Data on point defects in crystals that contain iodine: defect formation energy, maximum atomic spin moment and gap between filled and empty levels

The following data cover 6 point defects in crystals that contain iodine. Their defect formation energy, maximum atomic spin moment and gap between filled and empty levels were calculated with PBE, using GPAW.

```
crystal	crystal structure	defect	defect formation energy (eV)	max. spin moment of an atom (μB)	gap between filled and empty levels (eV)
Li2HgI4	P-42m	Hg vacancy, cell of 27 atoms	2.40	0.24	0.571
CsI	CsCl type	I interstitial, cell of 33 atoms	4.23	0.23	0.250
Na3LiI4	P-43m	Li vacancy, cell of 31 atoms	3.68	0.09	0.000
CsRbK2I2Br2	I-4m2	K vacancy (next to 4 Br and 2 I), cell of 31 atoms	4.19	0.07	0.000
KIO4	I4_1/a	K vacancy, cell of 23 atoms	6.03	0.07	0.015
RbI	rock salt	Rb vacancy, cell of 31 atoms	0.94	0.05	0.000
```

On the whole, a larger maximum atomic spin moment goes with a larger gap between filled and empty levels. One departure from the tendency involves the Li vacancy in Na3LiI4 and the K vacancy in KIO4. Although the Li vacancy in Na3LiI4 has the larger maximum atomic spin moment of the two, at 0.09 μB against 0.07 μB, its gap between filled and empty levels of 0.000 eV is smaller than the 0.015 eV of the K vacancy in KIO4. Each defect is neutral. Its energy is given for exchange of atoms with the pure elements.